# Minimum direct gaps for a set of crystals of four elements

Calculations with revTPSS in VASP were carried out for 13 crystals of four elements, and the resulting minimum direct gaps are collected in the table. Geometries were taken from a previous relaxation with r2SCAN. Unlike the other columns, the mean atomic mass is taken from the formula rather than from the calculations.

```
crystal,structure,mean atomic mass (u),minimum direct gap (eV)
VZnAsO6,Cm,31.9,2.288
K4ZnAsP,R3m,46.8,1.096
La2ScAlSe6,Fm-3m,82.4,0.834
KCa4AsO3,P-6m2,35.8,1.688
Mg2ZnCdO4,R-3m,36.3,1.820
NaLaZr2O6,Imm2,44.0,3.930
Al2In4SbP5,Cm,65.8,0.247
SrGaBO4,Pnma,33.2,3.935
Mg2Cd4Se3S3,P3m1,69.3,1.295
NaLaTi2O6,P4/mmm,35.4,2.281
BeIn2P2S,P-6m2,55.4,0.538
NaLaHf2O6,P4/mmm,61.5,3.879
Sc2GaIn2N5,R-3m,45.9,1.670
```

Of all entries, SrGaBO4 has the largest minimum direct gap, at 3.935 eV, while Al2In4SbP5 has the smallest minimum direct gap, at 0.247 eV. Minimum direct gap and mean atomic mass run roughly against each other: the crystals with a larger minimum direct gap mostly have a lower mean atomic mass. An exception is found for NaLaHf2O6 and KCa4AsO3: NaLaHf2O6 has the larger minimum direct gap of the two (3.879 eV against 1.688 eV), yet its mean atomic mass is higher (61.5 u against 35.8 u). The same is seen when NaLaZr2O6 is compared with NaLaTi2O6. Although the minimum direct gap of NaLaZr2O6 is larger (3.930 eV vs. 2.281 eV), the mean atomic mass of NaLaZr2O6 is higher, at 44.0 u compared with 35.4 u for NaLaTi2O6.